Electron affinity and surface energy of films with (0001) faces

For 11 films with (0001) faces, electron affinity and surface energy were computed using r2SCAN in GPAW, and the results are collected below.

| crystal | crystal structure | film | electron affinity (eV) | surface energy (J/m²) |
|---|---|---|---|---|
| B6P(0001) | R-3m | 7.9 Å | 4.24 | 3.0 |
| SiO2(0001) | P3_221 | 5.5 Å | 4.27 | 2.5 |
| Ge3N4(0001) | P6_3/m | 7.7 Å | 5.01 | 2.3 |
| Sn3N4(0001) | P6_3/m | 5.2 Å | 5.63 | 1.9 |
| HfC(0001) | P6_3/mmc | 11.6 Å | 3.52 | 1.7 |
| Lu2S3(0001) | R-3c | 6.0 Å | 2.55 | 1.0 |
| GaP(0001) | R-3m | 6.4 Å | 2.83 | 0.9 |
| BeF2(0001) | P3_121 | 8.8 Å | 2.18 | 0.9 |
| Na3Sb(0001) | P6_3/mmc | 9.5 Å | 1.85 | 0.3 |
| Na3Bi(0001) | P6_3/mmc | 14.4 Å | 2.38 | 0.3 |
| Bi(0001) | R-3m | 3.9 Å | 4.10 | 0.1 |

Of all entries, Sn3N4(0001) has the largest electron affinity (5.63 eV) and Na3Sb(0001) the smallest (1.85 eV). The surface energy mostly follows the electron affinity: the larger the one, the higher the other, with some exceptions. Compare Bi(0001) with BeF2(0001). The electron affinity of Bi(0001) is 4.10 eV, that of BeF2(0001) 2.18 eV, and yet the surface energy of Bi(0001) (0.1 J/m²) is lower than that of BeF2(0001) (0.9 J/m²). Sn3N4(0001) is a further exception: its electron affinity of 5.63 eV is larger than the 4.24 eV of B6P(0001), yet its surface energy, 1.9 J/m², is lower than that of B6P(0001) (3.0 J/m²).